**Minimum direct gaps of crystals that contain scandium**

The table below lists the minimum direct gaps of 10 crystals that contain scandium, calculated with PBEsol in FLEUR. The geometries are taken from an earlier relaxation carried out with r2SCAN. No calculation lies behind the mean atomic mass, which is determined by the composition given in the formula.

| crystal | structure | mean atomic mass (u) | minimum direct gap (eV) |
|---|---|---|---|
| Na2LiScCl6 | Fm-3m | 31.1 | 3.694 |
| ScAgO2 | R-3m | 46.2 | 2.747 |
| Sc2GaIn2N5 | R3m | 45.9 | 1.377 |
| Sc3GaN4 | C2/m | 32.6 | 1.232 |
| YSc4In3N8 | Pm | 45.3 | 0.952 |
| Sr2ScNbO6 | P4/mmm | 40.9 | 0.924 |
| ScInN2 | P4/nmm | 46.9 | 0.562 |
| ScIn3N4 | P3m1 | 55.7 | 0.552 |
| Sc2In2P3F3 | C2 | 46.9 | 0.530 |
| Sc2In2As3F3 | C2 | 60.1 | 0.304 |

The mean atomic mass and the minimum direct gap largely move against each other, and a smaller minimum direct gap is found mostly among the crystals whose mean atomic mass is higher. Compare ScAgO2 with Sr2ScNbO6. The former has the higher mean atomic mass, 46.2 u against 40.9 u, but its minimum direct gap is larger, 2.747 eV against 0.924 eV. The crystals ScAgO2 and ScInN2 have nearly the same mean atomic mass, 46.2 u and 46.9 u, but their minimum direct gap differs clearly, at 2.747 eV and 0.562 eV.